For 17 crystals that contain chlorine, the band gap and density given in the table were obtained from r2SCAN calculations performed with VASP 6.6.1. The mean atomic mass requires no calculation, as it is fixed by the chemical formula.

| crystal | mean atomic mass (u) | band gap (eV) | density (g/cm³) |
|---|---|---|---|
| LiCl (NiAs type) | 21.2 | 5.81 | 2.014 |
| NaLi3Cl4 (Pm-3m) | 23.2 | 6.90 | 2.133 |
| Na6MnCl8 (Fm-3m) | 31.8 | 3.75 | 2.312 |
| YBiCl6 (P4/mmm) | 63.8 | 2.92 | 2.796 |
| K2SnPbCl6 (P4/mmm) | 61.7 | 1.49 | 2.937 |
| Sc2PCl (Fmmm) | 39.1 | 0.00 | 3.185 |
| Cs2TiCl6 (Fm-3m) | 58.5 | 2.59 | 3.187 |
| YCl3 (P6_3/m) | 48.8 | 4.49 | 3.361 |
| Cs2SnPCl (P-6m2) | 90.2 | 0.00 | 3.560 |
| CsNiCl3 (P6_3/mmc) | 59.6 | 2.28 | 3.703 |
| Cs2PdBr3Cl (Amm2) | 92.5 | 1.71 | 3.715 |
| Na2PdBr3Cl (Amm2) | 61.1 | 0.99 | 3.777 |
| CsAg2BrCl2 (Cmcm) | 83.2 | 2.65 | 4.328 |
| Ba2CuCl2O2 (I4/mmm) | 63.0 | 0.00 | 5.243 |
| VPb2Se2ClO8 (P2_1) | 56.2 | 1.54 | 5.907 |
| BaPbNCl (Pmm2) | 98.5 | 0.00 | 5.995 |
| Mn4AsC2Cl (P-6m2) | 44.3 | 0.00 | 6.033 |

Across the table, the band gap generally runs opposite to the density: where the density is higher, the band gap is usually smaller. Not all pairs follow the trend. For CsAg2BrCl2, the density is higher than for Sc2PCl (4.328 g/cm³ against 3.185 g/cm³), while the band gap of CsAg2BrCl2 (2.65 eV) is larger than that of Sc2PCl (0.00 eV).